Table of minimum direct gaps for crystals that contain selenium

The table lists the minimum direct gaps of 17 crystals that contain selenium, calculated with mBJ in VASP. The structures used here come from an earlier relaxation with PBE. The mean atomic mass is obtained from the formula alone and is not an outcome of the calculations.

```
crystal             mean atomic mass (u)  minimum direct gap (eV)
Sn8Te3Se3S2 (Pmm2)                   102                      0.3
HgCdSe2 (P3m1)                       118                      0.8
Al2GaInSe6 (R3)                       71                      0.9
MgHgSe2 (R3m)                         96                      1.1
Pb4Te3Se (R-3m)                      161                      1.2
NaCuSe (P4/nmm)                       55                      1.3
AlGaIn2Se6 (Cm)                       80                      1.4
In2CdSe4 (spinel)                     94                      1.4
Zn2Cd2TeSe3 (Fmm2)                    90                      1.9
ZnPbTeSe (P3m1)                      120                      2.2
Zn5TeSe2S2 (I-4m2)                    68                      2.4
Al2CdSe4 (spinel)                     69                      2.4
Al2SeS (Pmn2_1)                       41                      2.8
MgCdSeS (Pmm2)                        62                      2.9
Mg2Zn4Se5S (P3m1)                     61                      2.9
Zn3SeS2 (P3m1)                        57                      3.0
Mg4CdSe5 (I-4m2)                      60                      3.2
```

There is a general tendency for the mean atomic mass to be lower where the minimum direct gap is larger. ZnPbTeSe and Al2GaInSe6 run against this tendency. Although the minimum direct gap of ZnPbTeSe is larger, 2.2 eV as against 0.9 eV, its mean atomic mass (120 u) is higher than that of Al2GaInSe6 (71 u). A further case is given by Al2CdSe4, whose minimum direct gap is 2.4 eV and thus larger than that of NaCuSe (1.3 eV). Its mean atomic mass, however, is higher: 69 u for Al2CdSe4 against 55 u for NaCuSe. The minimum direct gap is largest for Mg4CdSe5 (3.2 eV) and smallest for Sn8Te3Se3S2 (0.3 eV). Such calculations leave open whether all these crystals can be made. Several of them exist only on paper.